Below are mean nearest-neighbour distance, density and formation energy for 11 crystals that contain zinc. The values come from r2SCAN calculations run in VASP 6.6.1.

```
crystal       structure  mean nearest-neighbour distance (Å)  density (g/cm³)  formation energy (eV/atom)
K4ZnP2           C222_1                                 2.85              2.1                       -0.51
Zn2Hg3Te5          Imm2                                 2.72              7.0                       -0.33
ZnCu2PbTe4         Aem2                                 2.62              6.4                       -0.22
Zn3Cd3Te4SeS         P1                                 2.57              5.5                       -0.60
MgZn2TeSe2         P3m1                                 2.52              4.7                       -0.86
MgZnSe2           I-42d                                 2.49              4.2                       -1.15
ZnGeAs2            Ama2                                 2.42              5.3                       -0.19
ZnCd3O4           Pm-3m                                 2.32              7.8                       -1.26
Mg2ZnHgO4        P4/mmm                                 2.23              7.0                       -1.74
MgZnCdO3             P1                                 2.00              5.2                       -1.89
Mg3Zn4O7             Cm                                 1.97              4.5                       -2.19
```

Of all entries, ZnGeAs2 shows the highest formation energy (-0.19 eV/atom) and Mg3Zn4O7 the lowest (-2.19 eV/atom). Crystals with a higher formation energy mostly have a larger mean nearest-neighbour distance as well. The tendency does not always hold. For ZnGeAs2, the formation energy is higher than for K4ZnP2 (-0.19 eV/atom against -0.51 eV/atom), and still its mean nearest-neighbour distance is smaller (2.42 Å against 2.85 Å). Averaged over the 4 crystals that contain oxygen, the formation energy comes to -1.77 eV/atom. Over the others it comes to -0.55 eV/atom.